## Calculated band gap and effective electron mass across crystals that contain caesium

For 14 crystals that contain caesium, we calculate the band gap and effective electron mass with r2SCAN+rVV10, running the calculations in VASP 6.6.1, and collect the results in the table below. All calculations start from crystal structures that r2SCAN has already relaxed. We take the mean atomic mass straight from each formula rather than from the calculations. Calculations like these say nothing about whether each crystal can be made, and some of the crystals are purely theoretical.

```
crystal,structure,band gap (eV),electron mass (mₑ),mean atomic mass (u)
CsSnI2Br,P4/mmm,0.43,0.09,117.1
CsPbBr3,Pnma,3.24,0.70,116.0
CsNiI3,P6_3/mmc,1.45,1.89,114.5
CsMnI3,P6_3/mmc,2.77,1.87,113.7
CsMgI3,P6_3/mmc,3.67,0.58,107.6
Cs4ZnHgCl8,Pm,3.50,0.87,77.2
Cs2LiLuCl6,R-3m,5.85,1.44,66.0
CsLaSn2O6,P4/mmm,1.63,0.21,60.5
Cs2SiCl6,Fm-3m,3.82,0.65,56.3
Cs2SiCl5F,I4mm,4.27,0.66,54.5
Cs2SiCl3F3,Fmm2,5.21,0.55,50.8
Cs2SiCl2F4,I4/mmm,6.11,0.50,49.0
Cs2SiF6,Fm-3m,7.97,0.52,45.3
CsAsF6,R-3,6.64,0.85,40.2
```

Where the mean atomic mass is higher, the band gap tends to be smaller. With a mean atomic mass of 107.6 u, CsMgI3 outranks CsLaSn2O6 at 60.5 u. Its band gap, however, comes out larger: 3.67 eV for CsMgI3 against 1.63 eV for CsLaSn2O6.